For 8 sheets that contain tungsten, the ionisation energy and minimum direct gap were calculated with HSE06@PBE in GPAW and collected in the table below. All crystal structures came from an earlier relaxation with PBE+D3(BJ).

| crystal | form | ionisation energy (eV) | minimum direct gap (eV) |
|---|---|---|---|
| ZnWO4 | single layer | 8.98 | 5.509 |
| WO2 | single layer | 6.79 | 2.651 |
| WMo3S8 | single layer | 6.05 | 2.408 |
| WS2 | 2 layers | 5.48 | 2.384 |
| WSe2 | parallel, Se over Se | 5.26 | 2.309 |
| WMo2Se4S2 | single layer | 5.52 | 2.185 |
| WMoS4 | 3 layers | 5.41 | 2.101 |
| Au2WS4 | 3 layers | 5.49 | 1.782 |

The ionisation energy was highest for ZnWO4 and lowest for WSe2, with values of 8.98 eV and 5.26 eV. Where the ionisation energy was higher, the minimum direct gap was mostly larger too. Au2WS4 and WSe2 did not fit this. The ionisation energy of Au2WS4 was higher (5.49 eV against 5.26 eV), but its minimum direct gap, 1.782 eV, was smaller than the 2.309 eV of WSe2. The 5 crystals that contain sulfur averaged 5.59 eV in ionisation energy, while all other crystals averaged 7.01 eV.